Films that contain oxygen, with calculated mean nearest-neighbour distance and ionisation energy

This page collects calculated values of mean nearest-neighbour distance and ionisation energy for 11 films that contain oxygen. All calculations were carried out in VASP 6.6.1 with PBE.

```
crystal,crystal structure,film,mean nearest-neighbour distance (Å),ionisation energy (eV)
RhAgO2(11-20),R-3m,6.2 Å,2.03,4.45
TiO2(100),Pbcn,9.2 Å,1.85,7.76
Sr2ZrTiO6(100),I4/m,5.7 Å,2.03,5.39
LaScO3(001),Pnma,8.6 Å,2.13,5.40
MgO(10-10),wurtzite,5.7 Å,1.90,5.57
SiO2(010),Cc,4.4 Å,1.64,8.26
MgZn2CdO4(11-20),P3m1,5.0 Å,1.96,5.69
MgZnO2(11-20),P3m1,6.6 Å,1.93,5.81
TaAlO4(110),C2/m,3.6 Å,1.85,7.30
TiSnO4(100),Cmmm,10.0 Å,1.96,7.47
ScAlGa2O6(100),–,"12 Å, Sc at the surface",1.87,6.51
```

There is a general tendency for the ionisation energy to decrease as the mean nearest-neighbour distance increases, with some departures from it. TiSnO4(100) and MgO(10-10) run counter to this tendency. TiSnO4(100) has the larger mean nearest-neighbour distance of the two, 1.96 Å against 1.90 Å, but a higher ionisation energy, 7.47 eV against 5.57 eV. The highest ionisation energy in the table belongs to SiO2(010) (8.26 eV), and the lowest to RhAgO2(11-20) (4.45 eV).